Films with (110) faces compared by surface energy, mean nearest-neighbour distance and work function

What follows is a table of surface energy, mean nearest-neighbour distance and work function for 10 films with (110) faces, all of it calculated with PBEsol in VASP.

\begin{tabular}{lrrrrr}
\hline
crystal & crystal structure & film & surface energy (J/m²) & mean nearest-neighbour distance (Å) & work function (eV) \\
\hline
LaTe(110) & rock salt & 11.3 Å & 0.82 & 3.14 & 2.85 \\
YRh(110) & CsCl type & 9.6 Å & 1.42 & 2.83 & 3.64 \\
Ti2AlGa(110) & Pmmm & 9.2 Å & 1.83 & 2.74 & 4.37 \\
W2Mo3(110) & C2/m & 12.6 Å & 3.68 & 2.62 & 4.44 \\
HfTiSi4(110) & F222 & 8.4 Å & 2.39 & 2.53 & 4.18 \\
Ga2NiPt(110) & P4/mmm & 8.5 Å & 0.95 & 2.50 & 4.83 \\
V(110) & bcc & 12.6 Å & 2.68 & 2.49 & 4.86 \\
Al2CoRu(110) & Heusler & 8.2 Å & 2.56 & 2.49 & 4.84 \\
Cu(110) & fcc & 3.8 Å & 1.90 & 2.43 & 4.54 \\
WMoSi4(110) & Cmme & 3.9 Å & 2.80 & 2.40 & 5.06 \\
\hline
\end{tabular}

Crystals with a larger mean nearest-neighbour distance mostly turn out to have a smaller work function. V(110) and Cu(110) break the pattern. With 2.49 Å, V(110) has the larger mean nearest-neighbour distance (against 2.43 Å for Cu(110)), while its work function of 4.86 eV is larger than the 4.54 eV of Cu(110). The work functions range from 2.85 eV for LaTe(110) up to 5.06 eV for WMoSi4(110).